This table collects calculated Fermi velocity and density of states near the Fermi level for 13 crystals that contain nickel, obtained with r2SCAN as implemented in GPAW. With PBEsol, the crystal structures had been relaxed prior to the calculations reported here. Unlike the other columns, the mean atomic mass follows from the formula alone and was not calculated.

| crystal | mean atomic mass (u) | mean Fermi velocity (×10⁵ m/s) | DOS within 0.2 eV of the Fermi level (states/eV per atom) |
|---|---|---|---|
| Al2Ni (P-3m1) | 37.55 | 6.6 | 0.359 |
| Al2NiRu (Heusler) | 53.43 | 4.5 | 0.376 |
| Al2NiCu (P2/m) | 44.05 | 7.1 | 0.339 |
| NiSi (NiAs type) | 43.39 | 7.7 | 0.395 |
| NiSb (rock salt) | 90.23 | 9.3 | 0.603 |
| MnCoNiGe (F-43m) | 61.30 | 4.9 | 0.376 |
| NiRu2 (P-3m1) | 86.94 | 3.8 | 1.327 |
| NiMoSi (half-Heusler) | 60.91 | 1.8 | 0.444 |
| NiMo2 (P-3m1) | 83.53 | 3.8 | 1.060 |
| ScNi (CsCl type) | 51.82 | 6.2 | 0.638 |
| Ni3Sn (Cu3Au type) | 73.70 | 1.5 | 0.653 |
| FeNiSe2 (P-3m1) | 68.12 | 2.6 | 0.991 |
| Ni2NCl (P-4m2) | 41.71 | 1.3 | 0.350 |

There is a tendency for the mean atomic mass to be higher where the density of states near the Fermi level is higher. One case against the tendency: ScNi, with a higher density of states near the Fermi level than MnCoNiGe (0.638 states/eV per atom against 0.376 states/eV per atom), has a mean atomic mass of 51.82 u, which is lower than the 61.30 u of MnCoNiGe.

A mean density of states near the Fermi level of 0.358 states/eV per atom holds for the 3 crystals that contain aluminium, against 0.684 states/eV per atom for all others. Among these crystals, the highest density of states near the Fermi level belongs to NiRu2, at 1.327 states/eV per atom, and the lowest to Al2NiCu, at 0.339 states/eV per atom.